Calculated band gap and lattice parameter b of crystals of space group I2_12_12_1 that contain phosphorus

Calculations with PBE in the unnamed plane-wave code gave the band gap and lattice parameter b of the 9 crystals of space group I2_12_12_1 that contain phosphorus in this table.

```json
[
  {"crystal": "CdSnAsP", "band gap (eV)": 0.00, "b (Å)": 6.121},
  {"crystal": "InCuPI", "band gap (eV)": 0.28, "b (Å)": 6.112},
  {"crystal": "ZnPbSbP", "band gap (eV)": 0.00, "b (Å)": 6.079},
  {"crystal": "ZnSnSbP", "band gap (eV)": 0.00, "b (Å)": 6.041},
  {"crystal": "In4AsP3", "band gap (eV)": 0.18, "b (Å)": 6.017},
  {"crystal": "GaInAsP", "band gap (eV)": 0.30, "b (Å)": 5.857},
  {"crystal": "ZnGeAsP", "band gap (eV)": 0.55, "b (Å)": 5.640},
  {"crystal": "AlGaAsP", "band gap (eV)": 1.32, "b (Å)": 5.624},
  {"crystal": "Al4AsP3", "band gap (eV)": 1.54, "b (Å)": 5.562}
]
```

As a tendency, the lattice parameter b is smaller where the band gap is larger. InCuPI and ZnSnSbP go against it. Although the band gap of InCuPI (0.28 eV) is larger than that of ZnSnSbP (0.00 eV), its lattice parameter b (6.112 Å) is larger than the 6.041 Å of ZnSnSbP. Split the table: 6 crystals contain arsenic, with a mean band gap of 0.65 eV. The others average 0.09 eV.